This table covers 11 crystals of space group P4/mmm. The columns give volume per atom and density, calculated with LDA using CP2K 2026.2. The mean atomic mass comes directly from the formula, not from the calculations.

| crystal | volume per atom (Å³) | mean atomic mass (u) | density (g/cm³) |
|---|---|---|---|
| Mg2ZnCdO4 | 10.48 | 36 | 5.754 |
| Al3Cu | 14.24 | 36 | 4.211 |
| Al8CoNi3 | 14.27 | 38 | 4.372 |
| TiGa | 14.67 | 59 | 6.654 |
| CuPbBi2 | 24.90 | 172 | 11.480 |
| SnPb3S4 | 24.07 | 109 | 7.488 |
| HgSnF6 | 19.31 | 54 | 4.658 |
| Zr2CO | 11.90 | 53 | 7.340 |
| Ti2CN | 9.34 | 30 | 5.411 |
| Ga2SbP | 19.72 | 73 | 6.149 |
| Sn2SeS | 24.31 | 87 | 5.951 |

The highest density belongs to CuPbBi2. The lowest belongs to Al3Cu. Crystals with a higher mean atomic mass mostly have a higher density as well. One exception involves Sn2SeS and Zr2CO. Of the two, Sn2SeS has the higher mean atomic mass, 87 u to 53 u. Its density, at 5.951 g/cm³, is lower than the 7.340 g/cm³ of Zr2CO. Sn2SeS is less dense than Zr2CO, although its atoms are heavier. Its atoms take up more room, with 24.31 Å³ per atom against 11.90 Å³. Density is mean atomic mass over volume per atom, so the larger volume accounts for the difference.